The values in the table below are the elastic constant C13, bulk modulus, shear modulus and volume per atom of 13 crystals of two elements, calculated with PET-MAD-S 1.6 using UPET.

```
crystal	structure	C13 (GPa)	bulk modulus (GPa)	shear modulus (GPa)	volume per atom (Å³)
Ca2Sb	I4/mmm	21.0	40.19	28.5	31.33
Pb4P	I4/mmm	19.7	29.56	8.4	28.93
Th2Ag	I4/mcm	47.1	72.00	24.7	27.91
ZnSe	wurtzite	34.9	60.50	28.5	22.78
CaAl2	P6/mmm	32.1	47.11	39.0	22.46
Nb3S4	P6_3/m	64.8	85.40	52.6	19.55
CuSn	NiAs type	79.7	76.09	6.3	18.76
TaNb6	I4/mmm	93.7	109.69	12.0	18.22
TaSi	I4_1md	103.9	165.95	99.3	16.86
Ta2Ga3	P4/m	112.3	135.94	44.2	15.97
TaAl3	I4/mmm	57.4	131.10	103.5	15.62
NbSi2	P6_222	75.0	162.22	146.5	14.48
V2Al	I4/mmm	98.7	144.82	69.1	14.07
```

The shear modulus and the bulk modulus broadly go together here, so that a higher shear modulus usually comes with a higher bulk modulus. Ca2Sb and CuSn go against the trend. With a shear modulus of 28.5 GPa, Ca2Sb lies above CuSn at 6.3 GPa, while its bulk modulus is lower, at 40.19 GPa against 76.09 GPa. CaAl2 and TaNb6 go against it too, since CaAl2 has the higher shear modulus (39.0 GPa against 12.0 GPa) and yet its bulk modulus is lower than that of TaNb6 (47.11 GPa against 109.69 GPa). Of all the crystals in the table, NbSi2 has the highest shear modulus, at 146.5 GPa, while CuSn has the lowest, at 6.3 GPa.